This table collects calculated values of net spin moment per atom and formation energy for 8 crystals of three elements. The calculations used PBE as implemented in VASP.

| crystal | net moment per atom (μB) | formation energy (eV/atom) |
|---|---|---|
| Lu2Ga3Co (P6_3/mmc) | 0.0 | -0.574 |
| LuIn4Co (P2/m) | 0.0 | -0.095 |
| Cr4Tl13Sb4 (I-4m2) | 0.0 | 0.167 |
| CoIr2Sn7 (I4/mmm) | 0.0 | -0.173 |
| Fe3Co4Pd5 (Pmmm) | 1.5 | -0.006 |
| Co2Ag2As (Cccm) | 0.0 | 0.213 |
| LaMn4P4 (I4/m) | 0.0 | -0.678 |
| V2Ru3Sb4 (P6_3/mmc) | 0.4 | 0.059 |

At 0.213 eV/atom, the formation energy of Co2Ag2As is the highest in the table. At the other end stands LaMn4P4, with -0.678 eV/atom. No clear trend links the net spin moment per atom to the formation energy here.